For 18 crystals that contain hafnium, I calculated the density, mean nearest-neighbour distance and formation energy with PET-MAD-S 1.6 in UPET, and the results are in the table below. As for the mean atomic mass, that is taken from the formula rather than calculated.

| crystal | structure | density (g/cm³) | mean nearest-neighbour distance (Å) | mean atomic mass (u) | formation energy (eV/atom) |
|---|---|---|---|---|---|
| HfTaAl2 | P3m1 | 9.523 | 2.854 | 103.35 | −0.053 |
| HfC | P3m1 | 10.023 | 2.161 | 95.25 | −0.530 |
| Hf2WMoSi4 | Pmm2 | 9.551 | 2.619 | 93.64 | −0.258 |
| HfNbGa6 | C2/m | 8.832 | 2.690 | 86.22 | −0.376 |
| MgHf3N4 | Pm-3m | 11.323 | 2.243 | 76.98 | −1.828 |
| ZrHfCN | P-6m2 | 9.960 | 2.272 | 73.93 | −1.418 |
| Zr3Hf3C4N2 | P321 | 9.828 | 2.308 | 73.77 | −1.248 |
| ZrHfC2 | P-6m2 | 9.547 | 2.332 | 73.43 | −0.881 |
| HfZnN2 | R-3m | 10.270 | 2.208 | 67.97 | −1.138 |
| HfNb2N3 | P-3m1 | 10.091 | 2.205 | 67.72 | −1.417 |
| HfTiSi3Ge | C2 | 6.859 | 2.604 | 63.87 | −0.446 |
| Hf3Al3C5 | P6_3/mmc | 8.591 | 2.127 | 61.50 | −0.754 |
| Hf2Ti2NbC5 | Imm2 | 8.887 | 2.213 | 60.57 | −1.011 |
| Hf2H4SeS | P4/mmm | 5.096 | 2.097 | 59.01 | −0.399 |
| Zr2HfTiNb2N6 | Amm2 | 8.349 | 2.190 | 56.55 | −1.678 |
| HfTi3C4 | Pmmm | 6.575 | 2.159 | 46.27 | −0.149 |
| HfSi2Ge2SnN8 | Pm | 5.556 | 1.806 | 43.62 | −0.682 |
| HfSi4GeN8 | P1 | 5.272 | 1.757 | 33.97 | −1.021 |

The largest mean nearest-neighbour distance belongs to HfTaAl2 (2.854 Å), while HfSi4GeN8 has the smallest (1.757 Å). Crystals with a larger mean nearest-neighbour distance mostly have a higher mean atomic mass as well, though not in every case. Against this, HfTiSi3Ge has a larger mean nearest-neighbour distance than HfC (2.604 Å against 2.161 Å), while its mean atomic mass is lower: 63.87 u against 95.25 u. Take HfC and Zr2HfTiNb2N6. Their mean nearest-neighbour distance is almost equal (2.161 Å against 2.190 Å), while their mean atomic mass differs clearly (95.25 u against 56.55 u).